# Properties of crystals of three elements: mean nearest-neighbour distance and density

This table collects calculated mean nearest-neighbour distance and density for 11 crystals of three elements. All values come from SevenNet-l3i5+D3(BJ) calculations carried out in SevenNet.

```
crystal  structure  mean nearest-neighbour distance (Å)  density (g/cm³)
ZrSi3O8       C2/m                               1.8135            4.640
GaAlN2          Cm                               1.9046            4.737
TaNbO5        Pmm2                               1.9387            6.613
RbSbF6         R-3                               2.0501            4.030
SrTiO3         R3m                               2.0816            5.061
BiOF          Fddd                               2.3246            8.691
Al2SbP         R3m                               2.4427            3.527
HfTiBr8         P2                               2.4855            4.679
GdBrO       P4/nmm                               2.5739            6.951
SrClF       P4/nmm                               2.6908            3.975
CsRbBr2     P4/mmm                               3.6598            4.160
```

No crystal in the table exceeds the density of BiOF, which is 8.691 g/cm³, and none falls below that of Al2SbP, which is 3.527 g/cm³. Within this set, knowing the mean nearest-neighbour distance of a crystal says little about its density. A mean density of 6.391 g/cm³ is found for the 5 crystals that contain oxygen, and one of 4.185 g/cm³ for the remainder.